**Calculated density of states near the Fermi level and work function for films with (100) faces**

Calculated values of density of states near the Fermi level and work function follow for 16 films with (100) faces. Method: PW91. Program: SIESTA. The crystal structures were relaxed beforehand with PBEsol.

```
crystal,crystal structure,film,DOS within 0.2 eV of the Fermi level (states/eV per atom),work function (eV)
Si3C(100),Pmn2_1,5.0 Å,0.179,4.4
Ta2NbC3(100),C2/m,6.7 Å,0.304,3.2
Al3Cu4(100),C2/m,8.4 Å,0.308,4.3
Pd2SiGe(100),P2_1,9.9 Å,0.341,4.5
VO2(100),P4_2/mnm,4.5 Å,0.375,5.4
WP2(100),C2/m,14.8 Å,0.400,4.5
NiPtSiGe(100),Pmn2_1,5.3 Å,0.444,4.5
CuAu3Sn4(100),C2/m,10.8 Å,0.468,4.2
Al5CoNi2Rh2(100),C2/m,11.7 Å,0.469,4.1
NiCu2Sn(100),Pmmn,8.6 Å,0.492,4.5
CoNiB2(100),C2/m,3.6 Å,0.603,4.7
V2Ga5(100),P4/mbm,13.3 Å,0.652,4.1
Sc3CoC4(100),Immm,3.4 Å,0.842,2.0
LaNi2Ge2(100),I4/mmm,4.2 Å,0.889,3.7
BaSrRuO4(100),I4mm,5.8 Å,1.016,2.8
PdPt4(100),C2/m,8.0 Å,1.746,5.4
```

The density of states near the Fermi level of PdPt4(100) is the highest in the set (1.746 states/eV per atom). The density of states near the Fermi level of Si3C(100) is the lowest (0.179 states/eV per atom). Knowing the density of states near the Fermi level of a crystal in this table does not help predict its work function. Grouped by whether they contain silicon: mean density of states near the Fermi level is 0.321 states/eV per atom for the 3 that do and 0.659 states/eV per atom for those that do not.